This table holds calculated values, not measured ones: the minimum direct gaps of 9 crystals of space group Cm, obtained with LDA in CP2K 2026.2. The geometries were fixed in advance by a relaxation with r2SCAN, and these calculations used them as they were. Unlike the other columns, the mean atomic mass follows from the formula alone.

```
crystal	minimum direct gap (eV)	mean atomic mass (u)
AlGa7N8	2.171	39
Sc2Al3InCd3O12	1.864	39
Al4As3P	1.733	45
Y7AlN8	1.483	48
YSc2AlN4	1.208	33
AlGaIn2P4	0.991	56
MgZn3Cd2O6	0.411	45
Ge2BiSbS5	0.389	71
AlGa3SbAs3	0.208	73
```

A higher mean atomic mass usually goes with a smaller minimum direct gap here. Compare Al4As3P with YSc2AlN4. Although Al4As3P has the higher mean atomic mass, 45 u against 33 u, its minimum direct gap of 1.733 eV is larger than that of YSc2AlN4, 1.208 eV. The largest minimum direct gap in the table belongs to AlGa7N8, at 2.171 eV, and the smallest to AlGa3SbAs3, at 0.208 eV.